**Computed minimum direct gap and effective hole mass for crystals that contain oxygen**

Here are 6 crystals that contain oxygen. Their minimum direct gap and effective hole mass were calculated with PBE+D3(BJ) in VASP. The crystal structures used here were relaxed with PBE first. Mean atomic masses are from the formulas, not from the runs.

```
crystal       structure  mean atomic mass (u)  minimum direct gap (eV)  hole mass (mₑ)
SrLi8MgB4O12       P2/m                    15                     4.65            5.52
SnSiO4           C222_1                    35                     2.96            3.94
SiCO4            C222_1                    17                     6.26            2.01
InCu7O4            C2/m                    52                     0.66            1.38
NaCu7O4            C2/m                    44                     0.77            1.15
KCu7O4             C2/m                    46                     0.78            1.09
```

The minimum direct gap ranges from 0.66 eV for InCu7O4 to 6.26 eV for SiCO4. A larger minimum direct gap usually goes with a lower mean atomic mass. Compare SiCO4 and SrLi8MgB4O12: the minimum direct gap of SiCO4 is larger (6.26 eV against 4.65 eV), while its mean atomic mass is higher (17 u against 15 u).